## Substitution energy, change in volume per atom and distance to the site's neighbours of tin-doped crystals

Calculated values of substitution energy, change in volume per atom and distance to the site's neighbours for 9 tin-doped crystals follow. Method: PET-OMAD-S. Program: UPET.

```
crystal    crystal structure                                                                 defect  substitution energy (eV)  change in volume (%)  mean distance to neighbours (Å)
InPt7                  Fm-3m                                             Sn-doped, cell of 32 atoms                     -0.11                   0.1                           2.7928
Hf2Ti6CN7             I4/mmm                                             Sn-doped, cell of 32 atoms                      6.21                   2.2                           2.2039
Al2Cu                  P-3m1     Sn-doped, +2% biaxial strain in the (0001) plane, cell of 27 atoms                      0.54                   0.7                           2.8883
Mg2Pt           antifluorite                                             Sn-doped, cell of 24 atoms                     -0.26                   0.7                           2.6687
Ru4AsP                  P4mm                                             Sn-doped, cell of 24 atoms                      1.05                   1.9                           2.6748
GaSb             zinc blende                                             Sn-doped, cell of 32 atoms                      0.62                   0.1                           2.6018
In3Sb2P                 P3m1                                             Sn-doped, cell of 24 atoms                      0.22                   0.3                           2.8066
Ga2InP3                   Cm  Sn-doped, −3.6% biaxial strain in the (11-20) plane, cell of 24 atoms                      1.84                   1.9                           2.5689
SiB3                    Imma                                             Sn-doped, cell of 32 atoms                      0.95                   2.5                           2.1753
```

The substitution energy ranges from -0.26 eV for Sn-doped Mg2Pt to 6.21 eV for Sn-doped Hf2Ti6CN7. Where the change in volume per atom is larger, the substitution energy is mostly higher as well. Against this, Sn-doped Mg2Pt has a larger change in volume per atom than Sn-doped GaSb (0.7 % against 0.1 %) but a lower substitution energy (-0.26 eV against 0.62 eV).